Films with (001) faces: density of states near the Fermi level and mean nearest-neighbour distance

Calculations with PBE in CP2K 2026.2 gave the density of states near the Fermi level and mean nearest-neighbour distance of 15 films with (001) faces, which are listed here.

```
crystal         crystal structure                     film  DOS within 0.2 eV of the Fermi level (states/eV per atom)  mean nearest-neighbour distance (Å)
CuF2(001)                  P2_1/c                    4.7 Å                                                        0.9                               1.8865
Nb2Ge3O10(001)                  –   7 Å, Nb at the surface                                                        0.4                               1.9030
VB(001)                      Cmcm                    5.9 Å                                                        0.5                               1.9601
TiN(001)                rock salt                    8.5 Å                                                        0.5                               2.0439
Ti2N(001)                I4_1/amd                    4.4 Å                                                        0.6                               2.0971
Hf3Nb2C5(001)                   –  12 Å, Nb at the surface                                                        0.2                               2.1870
NiS(001)                rock salt                   14.0 Å                                                        0.9                               2.2328
HfC(001)                rock salt                   11.5 Å                                                        0.1                               2.2638
Ni4SiGe3(001)                   –  12 Å, Si at the surface                                                        0.5                               2.3371
NbGe2(001)                 I4/mmm                    4.2 Å                                                        0.7                               2.6449
SnP(001)                rock salt                   11.2 Å                                                        0.5                               2.7089
Pt2Mo(001)                   Immm                   16.7 Å                                                        0.8                               2.7377
Pt(001)                       fcc                   15.9 Å                                                        2.0                               2.7906
Ag(001)                         –  10 Å, Ag at the surface                                                        0.3                               2.9049
InTe(001)               rock salt                   15.7 Å                                                        0.5                               3.1076
```

The density of states near the Fermi level varies without clear dependence on the mean nearest-neighbour distance in this table. Of the crystals listed, InTe(001) has the largest mean nearest-neighbour distance (3.1076 Å) and CuF2(001) the smallest mean nearest-neighbour distance (1.8865 Å).